Calculated density, elastic constant C13, volume per atom and shear modulus of crystals that contain cadmium

We consider 7 crystals that contain cadmium. Their density, elastic constant C13, volume per atom and shear modulus, given in the table, are results of PBE calculations carried out in GPAW 26.7.0.

\begin{tabular}{lrrrrr}
\hline
crystal & structure & density (g/cm³) & C13 (GPa) & volume per atom (Å³) & shear modulus (GPa) \\
\hline
CdSe & P3\_221 & 6.1 & 28 & 26.179 & 18.1 \\
MgCd3Te4 & P3m1 & 5.1 & 23 & 35.519 & 13.1 \\
CdPbTe2 & R-3m & 7.5 & 33 & 31.682 & 17.5 \\
MgCd3Te2Se2 & P3m1 & 5.0 & 25 & 32.278 & 14.2 \\
ZnCdSeS & R3m & 4.9 & 34 & 24.637 & 21.7 \\
MgCd3Se4 & P3m1 & 4.9 & 31 & 28.905 & 15.1 \\
MgCdSn2O6 & R3 & 6.3 & 74 & 12.489 & 56.5 \\
\hline
\end{tabular}

Among these crystals, MgCdSn2O6 has the highest elastic constant C13 and MgCd3Te4 the lowest. On the whole, crystals with a higher shear modulus also have a higher elastic constant C13. One exception is CdSe. Its shear modulus of 18.1 GPa exceeds the 17.5 GPa of CdPbTe2, while its elastic constant C13, at 28 GPa, is lower than that of CdPbTe2, at 33 GPa.

Calculations of this kind leave open whether every one of these crystals can be made, and some of them exist only on paper.